The table below collects the calculated Young's modulus and minimum optical phonon frequency of 6 crystals that contain potassium, obtained with MACE-MPA-0 in MACE 0.3.16.

```json
[
  {"crystal": "K2TaSbO6", "structure": "P4/mmm", "Young's modulus (GPa)": 267, "min. optical phonon at Γ (cm⁻¹)": 53.5},
  {"crystal": "KLaHf2O6", "structure": "P4/mmm", "Young's modulus (GPa)": 229, "min. optical phonon at Γ (cm⁻¹)": -68.7},
  {"crystal": "KLaGeO4", "structure": "P4/nmm", "Young's modulus (GPa)": 137, "min. optical phonon at Γ (cm⁻¹)": 56.7},
  {"crystal": "KScHf2O6", "structure": "C2/m", "Young's modulus (GPa)": 114, "min. optical phonon at Γ (cm⁻¹)": -52.9},
  {"crystal": "KTi2AlO6", "structure": "Amm2", "Young's modulus (GPa)": 90, "min. optical phonon at Γ (cm⁻¹)": 93.2},
  {"crystal": "KLi2CuO2", "structure": "I4mm", "Young's modulus (GPa)": 45, "min. optical phonon at Γ (cm⁻¹)": 58.2}
]
```

- Of the crystals listed, KTi2AlO6 has the highest minimum optical phonon frequency, 93.2 cm⁻¹, and KLaHf2O6 the lowest, −68.7 cm⁻¹.
- Where the Young's modulus is higher, the minimum optical phonon frequency is usually lower.
- Against this tendency, K2TaSbO6 has a higher Young's modulus than KLaHf2O6 (267 GPa against 229 GPa) but a higher minimum optical phonon frequency (53.5 cm⁻¹ against −68.7 cm⁻¹).

Where the table lists a negative phonon frequency, the frequency is in fact imaginary, which shows that the structure cannot be stable in this form. Calculations of this kind do not show whether all of these crystals can be made, and some of them exist only on paper.